Lattice parameter a, minimum optical phonon frequency and minimum direct gap computed for a set of crystals of space group I4/m that contain oxygen

The values of lattice parameter a, minimum optical phonon frequency and minimum direct gap shown here for 6 crystals of space group I4/m that contain oxygen were obtained from calculations with LDA, run in VASP 6.6.1.

| crystal | a (Å) | min. optical phonon at Γ (cm⁻¹) | minimum direct gap (eV) |
|---|---|---|---|
| Sr2HfSnO6 | 5.64 | -74.1 | 4.49 |
| Ca2TiSnO6 | 5.40 | -150.4 | 3.31 |
| Sr2TiSnO6 | 5.53 | -36.7 | 3.21 |
| Ba2CaWO6 | 5.83 | 48.0 | 2.93 |
| TiSnPb2O6 | 5.57 | -74.8 | 2.31 |
| Ba2CaMoO6 | 5.81 | 51.4 | 2.30 |

Of all the entries, Ba2CaWO6 reaches the largest lattice parameter a and Ca2TiSnO6 the smallest, with 5.83 Å and 5.40 Å respectively. On the whole, lattice parameter a and minimum optical phonon frequency rise together in this table: where the lattice parameter a is larger, the minimum optical phonon frequency is mostly higher too. The tendency does not hold for Sr2HfSnO6 and Sr2TiSnO6. Although the lattice parameter a of Sr2HfSnO6 is larger (5.64 Å compared with 5.53 Å), its minimum optical phonon frequency of -74.1 cm⁻¹ is lower than the -36.7 cm⁻¹ of Sr2TiSnO6. The 3 crystals that contain titanium have a mean lattice parameter a of 5.50 Å, compared with 5.76 Å for the others.

Imaginary phonon frequencies are written as negative numbers in the following table, and any structure with such a frequency is not stable in the form considered.